A worked example: elastic constant C13, mean nearest-neighbour distance and elastic constant C12 in crystals that contain phosphorus

We calculated the elastic constant C13, mean nearest-neighbour distance and elastic constant C12 of 10 crystals that contain phosphorus with optB88-vdW, running the calculations in SIESTA 5.4.2. The table gathers the results.

| crystal | C13 (GPa) | mean nearest-neighbour distance (Å) | C12 (GPa) |
|---|---|---|---|
| WP (WC type) | 160.5 | 2.483 | 132.30 |
| MoP (WC type) | 143.0 | 2.476 | 116.31 |
| NbP (I4_1md) | 124.6 | 2.555 | 135.86 |
| B2PN (P-4m2) | 103.2 | 1.753 | 30.34 |
| CdSnP2 (I-42d) | 43.8 | 2.582 | 45.66 |
| CdPbP2 (I-42d) | 40.2 | 2.622 | 40.96 |
| InBSbP (R3m) | 30.4 | 2.227 | 35.37 |
| GaInSbP (R3m) | 25.5 | 2.528 | 32.94 |
| In2SbP (P3m1) | 23.7 | 2.678 | 33.48 |
| CdPSe3 (R-3) | 15.8 | 2.368 | 29.94 |

Of all the crystals listed, WP has the highest elastic constant C13 and CdPSe3 the lowest elastic constant C13, with 160.5 GPa and 15.8 GPa. Sort the rows by elastic constant C12 and the elastic constant C13 mostly climbs along with it, so a higher elastic constant C12 usually means a higher elastic constant C13.

The trend breaks for InBSbP and B2PN: InBSbP has a higher elastic constant C12 (35.37 GPa, against 30.34 GPa for B2PN), but the elastic constant C13 of InBSbP is lower, at 30.4 GPa against 103.2 GPa. B2PN and CdPSe3 have nearly the same elastic constant C12, 30.34 GPa and 29.94 GPa, but clearly different elastic constant C13: 103.2 GPa against 15.8 GPa.